This table covers 11 films with (001) faces. The columns give density of states near the Fermi level and work function, calculated with PBE in SIESTA. These calculations start from structures relaxed with another method, PBEsol.

```
crystal          crystal structure                    film  DOS within 0.2 eV of the Fermi level (states/eV per atom)  work function (eV)
NiS(001)                 rock salt                   9.3 Å                                                       0.91               4.992
FeCo(001)                     Imma                  11.9 Å                                                       0.72               4.665
MnAl2ReSn2(001)              P-4m2                  12.2 Å                                                       0.39               4.328
Co3RuSi4(001)                    –  9 Å, Ru at the surface                                                       0.51               4.274
TiMo2Si6(001)                 C222                   6.5 Å                                                       0.55               4.113
Al3Ag(001)                    C2/m                  14.4 Å                                                       0.34               3.884
TiSe(001)                     Pnma                   9.3 Å                                                       1.40               3.814
Nb2CN(001)                    Pmmn                   6.3 Å                                                       0.54               3.081
Hf2Ti3N5(001)                 Immm                  22.9 Å                                                       0.46               2.944
ZrRuP(001)                    Pnma                  14.6 Å                                                       0.75               2.935
HfN(001)                 rock salt                   9.0 Å                                                       0.41               1.715
```

Here the work function says little about the density of states near the Fermi level. No clear trend is seen. Split the table by whether the crystals contain nitrogen. The 3 that do have a mean work function of 2.580 eV. The others have a mean of 4.126 eV. The work function is largest for NiS(001) (4.992 eV) and smallest for HfN(001) (1.715 eV). Al3Ag(001) and TiSe(001) have nearly the same work function, 3.884 eV and 3.814 eV. Their density of states near the Fermi level differs clearly: 0.34 states/eV per atom against 1.40 states/eV per atom.